Calculated distance to the site's neighbours, change in volume per atom and density of states near the Fermi level for point defects in crystals that contain germanium

This covers 17 point defects in crystals that contain germanium. For each one the table gives distance to the site's neighbours, change in volume per atom and density of states near the Fermi level, calculated with LDA in CP2K.

| crystal | crystal structure | defect | mean distance to neighbours (Å) | change in volume (%) | DOS within 0.4 eV of the Fermi level (states/eV per atom) |
|---|---|---|---|---|---|
| Ge3Sn | Pmn2_1 | 16.7% B | 2.106 | -12.1 | 0.210 |
| Si3Ge2C | P3m1 | 12.5% P | 2.269 | -1.7 | 0.164 |
| GeSn | Pmma | 6.25% In | 2.655 | 0.0 | 0.132 |
| Mo5Ge3 | I4/mcm | 16.7% As | 2.604 | 0.1 | 0.672 |
| Si4GeSn3 | P-43m | 6.25% Ga | 2.527 | 0.3 | 0.161 |
| Zr5Ge3 | P6_3/mcm | 16.7% Ga | 2.918 | 0.4 | 0.516 |
| GeSeS | P-3m1 | 4.17% In | 2.657 | 0.6 | 0.232 |
| Si2GeC | P-4m2 | 12.5% Al | 2.068 | 0.7 | 0.141 |
| Si2GeSn | P3m1 | 11.1% Bi | 2.649 | 0.9 | 0.136 |
| GeSb2Te4 | R-3m | Sn-doped, cell of 28 atoms | 3.018 | 1.2 | 0.463 |
| GaGe2BiTe5 | P3m1 | 20% Br | 3.167 | 1.3 | 0.301 |
| Ge | diamond | Sn-doped, cell of 32 atoms | 2.555 | 1.5 | 0.029 |
| GaGe2SbTe5 | P3m1 | 25% In | 2.978 | 1.5 | 0.305 |
| Si3Ge2SnC2 | Pmm2 | 12.5% Bi, +3% biaxial strain in the (001) plane | 2.679 | 2.3 | 0.226 |
| SiGe5Sn2 | R3m | 25% Bi | 2.751 | 2.7 | 0.218 |
| Ti2SiGe | Pmma | 25% Sb | 2.691 | 3.7 | 0.722 |
| Si3GeC2 | Imm2 | 25% B | 1.958 | 3.8 | 0.069 |

There is a rough trend. A larger distance to the site's neighbours mostly comes with a higher density of states near the Fermi level. The trend breaks for SiGe5Sn2 with 25% Bi and Mo5Ge3 with 16.7% As. Their distances to the site's neighbours are 2.751 Å and 2.604 Å, their densities of states near the Fermi level 0.218 states/eV per atom and 0.672 states/eV per atom. So SiGe5Sn2 with 25% Bi has the larger distance to the site's neighbours but a lower density of states near the Fermi level. Mo5Ge3 with 16.7% As and Si2GeSn with 11.1% Bi are close in distance to the site's neighbours (2.604 Å, 2.649 Å) but not in density of states near the Fermi level (0.672 states/eV per atom, 0.136 states/eV per atom). The density of states near the Fermi level ranges from 0.029 states/eV per atom for Sn-doped Ge to 0.722 states/eV per atom for Ti2SiGe with 25% Sb.